# Films that contain antimony compared by band gap and surface energy

None of the values below were measured. The band gap and surface energy of these 20 films that contain antimony were calculated with PBEsol in GPAW 26.7.0.

| crystal | crystal structure | film | band gap (eV) | surface energy (J/m²) |
|---|---|---|---|---|
| LiSbBr2F2(100) | Pmn2_1 | 7.8 Å | 3.11 | 0.27 |
| Sb2O3(001) | Pccn | 8.1 Å | 2.10 | 0.76 |
| ZnSb2O6(100) | P4_2/mnm | 7.0 Å | 1.61 | 1.19 |
| Al3In3SbAs3P2(10-10) | P31m | 12.4 Å | 1.08 | 0.60 |
| CuSbS2(100) | Pnma | 15.0 Å | 0.22 | 0.47 |
| In2BiSb(010) | P2_1/m | 4.8 Å | 0.00 | 0.41 |
| AlSb(110) | Cmcm | 4.2 Å | 0.00 | 0.36 |
| TiFeSb(110) | half-Heusler | 8.3 Å | 0.00 | 1.69 |
| Hf3Sb2S3(10-10) | P-62m | 18.7 Å | 0.00 | 1.29 |
| MnSb(11-20) | NiAs type | 6.0 Å | 0.00 | 1.24 |
| Al2GaSb3(010) | Cm | 6.5 Å | 0.00 | 0.62 |
| ZnNiSb(110) | half-Heusler | 4.1 Å | 0.00 | 1.08 |
| CeCuSb2(100) | P4/nmm | 4.3 Å | 0.00 | 0.95 |
| Ga5Sb4As(100) | I-4 | 4.8 Å | 0.00 | 0.83 |
| SnSb(110) | rock salt | 12.9 Å | 0.00 | 0.47 |
| Mn2Sb(100) | P4/nmm | 5.8 Å | 0.00 | 1.53 |
| SrCu2Sb2(100) | P4/nmm | 6.8 Å | 0.00 | 0.70 |
| In2BSb3(100) | Imm2 | 6.3 Å | 0.00 | 0.49 |
| AlInSbAs(11-20) | R3m | 7.8 Å | 0.00 | 0.44 |
| GaAlSb2(11-20) | R3m | 6.5 Å | 0.00 | 0.62 |

No clear pattern links surface energy and band gap among these crystals.